**On the bulk modulus, transverse speed of sound, Young's modulus and minimum optical phonon frequency of crystals of three elements**

The table that follows gives calculated values of bulk modulus, transverse speed of sound, Young's modulus and minimum optical phonon frequency for 12 crystals of three elements. All calculations were run in UPET with PET-OMat-S+D3(BJ).

<table>
<tr><th>crystal</th><th>structure</th><th>bulk modulus (GPa)</th><th>transverse speed of sound (km/s)</th><th>Young's modulus (GPa)</th><th>min. optical phonon at Γ (cm⁻¹)</th></tr>
<tr><td>CsHgSb</td><td>P6_3/mmc</td><td>21</td><td>1.43</td><td>31.91</td><td>26</td></tr>
<tr><td>Mg4Te3S</td><td>Cm</td><td>40</td><td>1.84</td><td>32.71</td><td>35</td></tr>
<tr><td>LaAgSe2</td><td>P2_12_12_1</td><td>49</td><td>1.75</td><td>51.16</td><td>29</td></tr>
<tr><td>In3BiS6</td><td>P2_1/m</td><td>40</td><td>1.96</td><td>53.24</td><td>31</td></tr>
<tr><td>Zn8Te7Se</td><td>Pmm2</td><td>50</td><td>1.91</td><td>54.14</td><td>28</td></tr>
<tr><td>Sr3NCl3</td><td>Pm-3m</td><td>45</td><td>2.97</td><td>74.57</td><td>-109</td></tr>
<tr><td>AlGa4P5</td><td>R3m</td><td>83</td><td>3.64</td><td>125.22</td><td>56</td></tr>
<tr><td>CaLiH3</td><td>cubic perovskite</td><td>52</td><td>5.72</td><td>131.55</td><td>313</td></tr>
<tr><td>TiPdGe</td><td>half-Heusler</td><td>153</td><td>2.74</td><td>148.04</td><td>215</td></tr>
<tr><td>Al2PN</td><td>R3m</td><td>117</td><td>4.68</td><td>156.32</td><td>161</td></tr>
<tr><td>TaFeSb</td><td>half-Heusler</td><td>177</td><td>2.77</td><td>229.15</td><td>184</td></tr>
<tr><td>Y2InN3</td><td>Immm</td><td>160</td><td>3.76</td><td>236.29</td><td>108</td></tr>
</table>

The highest transverse speed of sound in the table, 5.72 km/s, belongs to CaLiH3, whereas CsHgSb has the lowest, 1.43 km/s. Crystals with a higher Young's modulus tend to have a higher transverse speed of sound as well. The tendency is not without exceptions. Thus TaFeSb has a higher Young's modulus than CaLiH3 (229.15 GPa against 131.55 GPa), yet its transverse speed of sound is lower: 2.77 km/s compared with 5.72 km/s. A mean transverse speed of sound of 3.80 km/s holds for the 3 crystals that contain nitrogen, and one of 2.64 km/s for all other entries.

In the table of phonon frequencies, a negative entry denotes an imaginary frequency. Such a mode indicates that the structure is not stable in the form considered here.